I calculated the ionisation energy and band gap of 17 films that contain nitrogen with HSE06@PBE in GPAW and list the results in the table below. Before these calculations, I relaxed the crystal structures with a different method, PBEsol.

| crystal | crystal structure | film | ionisation energy (eV) | band gap (eV) |
|---|---|---|---|---|
| Al5GaN6(10-10) | P31m | 14.1 Å | 6.77 | 4.24 |
| Si2N2O(010) | Cmc2_1 | 11.0 Å | 7.54 | 4.63 |
| ZnSiN2(11-20) | P3m1 | 6.1 Å | 6.39 | 2.75 |
| AlBAsN(11-20) | R3m | 9.8 Å | 5.06 | 1.43 |
| AlGaPN(010) | Cm | 8.7 Å | 5.26 | 1.66 |
| GaNO4(100) | I-4 | 4.5 Å | 9.20 | 5.25 |
| SiGeN2O(100) | P2_1 | 19.2 Å | 7.78 | 4.46 |
| GaAl3N4(010) | Cm | 4.7 Å | 6.29 | 3.07 |
| LiMgN(101) | P4_2/mmc | 11.5 Å | 4.05 | 2.24 |
| Al2GaN3(010) | Imm2 | 4.7 Å | 6.24 | 2.72 |
| InAlN2(100) | Pmn2_1 | 4.9 Å | 6.01 | 1.85 |
| Ge2PNO(010) | Cc | 6.2 Å | 6.25 | 2.24 |
| CaGeN2(110) | I-42d | 3.8 Å | 5.16 | 2.69 |
| Al2B3N5(100) | C2 | 9.4 Å | 6.52 | 4.95 |
| AlIn3N4(11-20) | P3m1 | 3.4 Å | 6.30 | 2.30 |
| Al2GaInN4(11-20) | P3m1 | 8.1 Å | 6.20 | 2.41 |
| Si6Sb2N4O3(010) | – | 8 Å, Sb at the surface | 4.55 | 2.18 |

Crystals with a larger band gap tend to have a higher ionisation energy as well. Compare LiMgN(101) and AlGaPN(010). The band gap of LiMgN(101) is larger (2.24 eV against 1.66 eV), but its ionisation energy is lower (4.05 eV against 5.26 eV), contrary to the tendency.